Here we compare 18 crystals that contain silver by their Young's modulus, bulk modulus, volume per atom and transverse speed of sound. The values are not measured but calculated, with PET-OMat-S in UPET.

| crystal | Young's modulus (GPa) | bulk modulus (GPa) | volume per atom (Å³) | transverse speed of sound (km/s) |
|---|---|---|---|---|
| GaAgSe2 (I-42d) | 48.75 | 50.2 | 25.8 | 1.8 |
| Ni4CuAgSn2 (R-3m) | 67.68 | 140.3 | 14.0 | 1.6 |
| NiAg (R-3m) | 134.13 | 133.7 | 14.2 | 2.3 |
| Fe2CoAg (Pmmm) | 114.85 | 110.5 | 13.3 | 2.2 |
| Ti6AgAu (Fm-3m) | 73.38 | 116.9 | 17.0 | 1.9 |
| In2NiCu2Ag3 (Amm2) | 73.71 | 96.7 | 16.4 | 1.7 |
| CoAgAu4Sn6 (P3m1) | 54.56 | 69.0 | 22.6 | 1.4 |
| TiAlAg (P6_3/mmc) | 139.30 | 106.5 | 16.8 | 3.0 |
| Ga2AgAsSe2 (I-4m2) | 59.77 | 52.3 | 25.2 | 2.1 |
| VNiAg (Imm2) | 131.34 | 147.0 | 13.8 | 2.4 |
| MgAg2SiSe4 (I-42m) | 40.20 | 47.7 | 25.8 | 1.8 |
| Co6AgIr (P-3m1) | 170.54 | 168.4 | 12.3 | 2.4 |
| Ag2WSnO6 (R-3) | 183.10 | 162.0 | 12.5 | 2.9 |
| NiAg (P4/mmm) | 121.88 | 131.6 | 14.1 | 2.1 |
| TiAgIr2 (P4/mmm) | 268.54 | 216.2 | 15.2 | 2.7 |
| TaAgO3 (cubic perovskite) | 218.83 | 202.2 | 12.8 | 3.1 |
| LiAgPtH2 (C2/c) | 73.04 | 67.5 | 11.3 | 1.7 |
| GaAg6Sn (P-6m2) | 29.34 | 73.8 | 18.5 | 1.0 |

No crystal in the table exceeds TiAgIr2 in bulk modulus, which reaches 216.2 GPa there, and none falls below MgAg2SiSe4, at 47.7 GPa. As a rule, though not always, the crystals whose bulk modulus is higher are also those whose Young's modulus is higher. The tendency has exceptions. One is Ni4CuAgSn2, which has a higher bulk modulus than TiAlAg (140.3 GPa against 106.5 GPa) but a Young's modulus of 67.68 GPa, lower than the 139.30 GPa of TiAlAg. The mean bulk modulus is 50.1 GPa for the 3 crystals that contain selenium and 129.5 GPa for the rest of the table.